The table lists the change in volume per atom and distance to the site's neighbours of 15 point defects in crystals that contain lithium. All values were calculated with MACE-MPA-0 in MACE 0.3.16.

| crystal | crystal structure | defect | change in volume (%) | mean distance to neighbours (Å) |
|---|---|---|---|---|
| LiTaS2 | P6_3/mmc | Mg-doped, cell of 32 atoms | -0.26 | 2.5684 |
| Li4Zn4As3P | P-43m | C-doped, cell of 48 atoms | -1.76 | 2.3002 |
| Li2GePbS4 | I-42m | Sb-doped, cell of 32 atoms | 2.30 | 2.3916 |
| LiZn3 | P6_3/mmc | 16.7% Ag | 3.22 | 2.7714 |
| Li6NiCl8 | Fm-3m | 16.7% Zn | 18.65 | 2.7147 |
| Li7TaO6 | R3 | S-doped, cell of 56 atoms | 3.33 | 2.3078 |
| Li2FeTe2 | P-4m2 | 25% W | 0.83 | 2.7036 |
| LiGa2Pd | Heusler | Ge-doped, cell of 32 atoms | 0.43 | 2.6923 |
| LiNbO3 | R3c | N-doped, cell of 40 atoms | 0.46 | 2.1841 |
| LiNbMnO4 | P4_322 | F-doped, cell of 28 atoms | 1.46 | 2.0793 |
| LiGaSe2 | P-4m2 | Na-doped, cell of 32 atoms | 2.24 | 2.7284 |
| Li8ZrO6 | R-3 | 8.33% N | 1.83 | 2.1021 |
| LiFeAs | P4/nmm | Mg-doped, cell of 24 atoms | 1.25 | 2.7677 |
| Li3Mg3Hg2 | P-6m2 | Al-doped, cell of 24 atoms | -0.34 | 2.9890 |
| LiTi2O4 | spinel | 6.25% Cl | 3.66 | 2.4637 |

Sorting these crystals by distance to the site's neighbours gives no clear pattern in the change in volume per atom.